### Calculated Fermi velocity and volume per atom for crystals that contain cobalt

Below, Fermi velocity and volume per atom for 10 crystals that contain cobalt. All of it was calculated in GPAW at the PBEsol level.

```
crystal  structure  mean Fermi velocity (×10⁵ m/s)  volume per atom (Å³)
Mn2FeCo    Heusler                            2.64                 10.94
AlCo3        Fm-3m                            2.19                 11.05
MnAlCo2    Heusler                            1.54                 11.21
Co2NiPd       Cmmm                            3.12                 11.68
FeCo2Pd       P2/m                            3.05                 11.92
AlCo       WC type                            4.41                 11.97
CoIr         P-3m1                            3.83                 12.52
CoMo       WC type                            3.59                 12.78
CoPd          R-3m                            3.56                 12.82
CoSb     NiAs type                            5.17                 16.19
```

The Fermi velocity spans from MnAlCo2, at 1.54 ×10⁵ m/s, to CoSb, at 5.17 ×10⁵ m/s. Sort by Fermi velocity and the volume per atom mostly climbs along, though a few crystals step out of line. The trend fails for AlCo and CoPd. AlCo leads in Fermi velocity, 4.41 ×10⁵ m/s to 3.56 ×10⁵ m/s, and yet its volume per atom of 11.97 Å³ is smaller than the 12.82 Å³ of CoPd.